Change in volume per atom and density of states near the Fermi level of point defects in crystals that contain aluminium

This table covers 14 point defects in crystals that contain aluminium. It gives their change in volume per atom and density of states near the Fermi level, calculated with PBEsol. The program was the unnamed code.

```json
[
  {"crystal": "Al2NiCu", "crystal structure": "P4/mmm", "defect": "12.5% Ag", "change in volume (%)": 1.67, "DOS within 0.4 eV of the Fermi level (states/eV per atom)": 0.24},
  {"crystal": "Al6Ni2CuPt", "crystal structure": "P3m1", "defect": "Sn-doped, cell of 30 atoms", "change in volume (%)": 1.65, "DOS within 0.4 eV of the Fermi level (states/eV per atom)": 0.22},
  {"crystal": "V3Al2WC2", "crystal structure": "P3m1", "defect": "Nb-doped, cell of 32 atoms", "change in volume (%)": 1.47, "DOS within 0.4 eV of the Fermi level (states/eV per atom)": 0.55},
  {"crystal": "Ti3VAl2C2", "crystal structure": "P3m1", "defect": "Hf-doped, cell of 32 atoms", "change in volume (%)": 1.30, "DOS within 0.4 eV of the Fermi level (states/eV per atom)": 0.44},
  {"crystal": "Mg2AlIn", "crystal structure": "P2/m", "defect": "Sn-doped, cell of 32 atoms", "change in volume (%)": 1.26, "DOS within 0.4 eV of the Fermi level (states/eV per atom)": 0.41},
  {"crystal": "AlFe", "crystal structure": "CsCl type", "defect": "Cr-doped, cell of 32 atoms", "change in volume (%)": 1.15, "DOS within 0.4 eV of the Fermi level (states/eV per atom)": 1.12},
  {"crystal": "AlCo2Si2", "crystal structure": "P-3m1", "defect": "Cu-doped, cell of 30 atoms", "change in volume (%)": 1.00, "DOS within 0.4 eV of the Fermi level (states/eV per atom)": 0.28},
  {"crystal": "Sr2AlMoO6", "crystal structure": "Fm-3m", "defect": "Nb-doped, cell of 40 atoms", "change in volume (%)": 0.63, "DOS within 0.4 eV of the Fermi level (states/eV per atom)": 0.31},
  {"crystal": "Al7Ni", "crystal structure": "I4/mmm", "defect": "14.3% Ga", "change in volume (%)": 0.47, "DOS within 0.4 eV of the Fermi level (states/eV per atom)": 0.35},
  {"crystal": "Sr3NbAl2O9", "crystal structure": "P-3m1", "defect": "16.7% La", "change in volume (%)": -0.08, "DOS within 0.4 eV of the Fermi level (states/eV per atom)": 0.29},
  {"crystal": "NbAlRu2", "crystal structure": "Heusler", "defect": "Ge-doped, cell of 32 atoms", "change in volume (%)": -0.13, "DOS within 0.4 eV of the Fermi level (states/eV per atom)": 0.26},
  {"crystal": "Mn6AlCuC2", "crystal structure": "P4/mmm", "defect": "Fe-doped, cell of 40 atoms", "change in volume (%)": -0.29, "DOS within 0.4 eV of the Fermi level (states/eV per atom)": 0.89},
  {"crystal": "BaAl4", "crystal structure": "I4/mmm", "defect": "3.12% Si", "change in volume (%)": -0.39, "DOS within 0.4 eV of the Fermi level (states/eV per atom)": 0.30},
  {"crystal": "Ti2Al2Cu2PtIr", "crystal structure": "P-4m2", "defect": "Si-doped, cell of 32 atoms", "change in volume (%)": -0.43, "DOS within 0.4 eV of the Fermi level (states/eV per atom)": 0.50}
]
```

Al2NiCu with 12.5% Ag has the largest change in volume per atom in the table, 1.67 %. Si-doped Ti2Al2Cu2PtIr has the smallest change in volume per atom, -0.43 %. There is no clear link between the density of states near the Fermi level and the change in volume per atom in these data.